## Calculated volume per atom and density of crystals that contain arsenic

Using PET-OMat-S calculations run in UPET 0.3.1, the volume per atom and density were determined for 13 crystals that contain arsenic. The results are shown below.

| crystal | structure | volume per atom (Å³) | density (g/cm³) |
|---|---|---|---|
| Ta2Nb2AsP3 | C2 | 16.46 | 9.03 |
| Al2GaInBAs5 | R3m | 22.81 | 4.54 |
| MgCdAsCl | P3m1 | 29.29 | 3.50 |
| AlGaIn4As2P4 | C222 | 25.39 | 4.52 |
| Ga2HgAs2 | Cmmm | 22.07 | 7.37 |
| MnAlFeAs | P2_1 | 13.07 | 6.76 |
| Fe3NiSbAs7 | Pm | 16.18 | 7.46 |
| ZnSiSbAs | I2_12_12_1 | 25.21 | 4.78 |
| Ga2In2SbAs3 | R3m | 28.33 | 5.24 |
| Hf2Ni8AsP3 | Amm2 | 12.43 | 9.49 |
| AlB3As4 | Amm2 | 16.40 | 4.55 |
| Ta2AsP | P-6m2 | 16.71 | 11.62 |
| Al4Sb2AsN | R3m | 23.03 | 3.97 |

Sorting the crystals by volume per atom reveals a general tendency for the density to be lower where the volume per atom is larger. A counterexample is provided by Ta2AsP, whose volume per atom of 16.71 Å³ is larger than the 13.07 Å³ of MnAlFeAs, while its density of 11.62 g/cm³ is higher than that of MnAlFeAs, which is 6.76 g/cm³. Although the atoms of Ta2AsP take up more room than those of MnAlFeAs, Ta2AsP is the denser of the two. This is because its mean atomic mass is higher, 116.9 u compared with 53.2 u, and density is mean atomic mass divided by volume per atom.

Some of these crystals exist only on paper, and calculations of this kind do not reveal whether they can be made.